Calculated effective hole mass and band gap: crystals of four elements

The following 10 crystals of four elements are listed with their effective hole mass and band gap, as calculated in the unnamed plane-wave code with HSE06. Before these calculations, all structures had been relaxed with r2SCAN. Mean atomic mass is fixed by the formula and is not a calculated quantity.

```
crystal,structure,hole mass (mₑ),mean atomic mass (u),band gap (eV)
BeSn2Pb3Te6,C2/m,0.22,136.1,0.5
CaBiAsO6,P312,4.49,46.7,3.3
B3SbAsP,P3m1,0.24,43.3,1.1
Al4CdAs4Se,R3m,0.30,59.9,2.3
MgSnPb2Te4,P2/m,0.07,133.5,0.4
Ba2Sr2P2O,I4/mmm,0.36,75.4,1.3
MgPb2Te2Se,I4/mmm,0.15,128.8,1.1
BeAg2SnSe4,I-4,0.39,82.4,1.4
MgSn2Pb3Te6,C2/m,0.13,137.4,0.9
Mg2Ge2Sb3P,C2,0.17,73.8,1.2
```

The largest effective hole mass belongs to CaBiAsO6, at 4.49 mₑ. The smallest belongs to MgSnPb2Te4, at 0.07 mₑ. As a tendency, band gap is larger in crystals whose effective hole mass is larger. One exception: BeSn2Pb3Te6, with effective hole mass 0.22 mₑ, has a band gap of 0.5 eV, while MgPb2Te2Se, with effective hole mass 0.15 mₑ, has 1.1 eV. So BeSn2Pb3Te6 has the larger effective hole mass but its band gap is smaller. Crystals that contain arsenic (3 of them) average 1.68 mₑ in effective hole mass. The remaining crystals average 0.21 mₑ.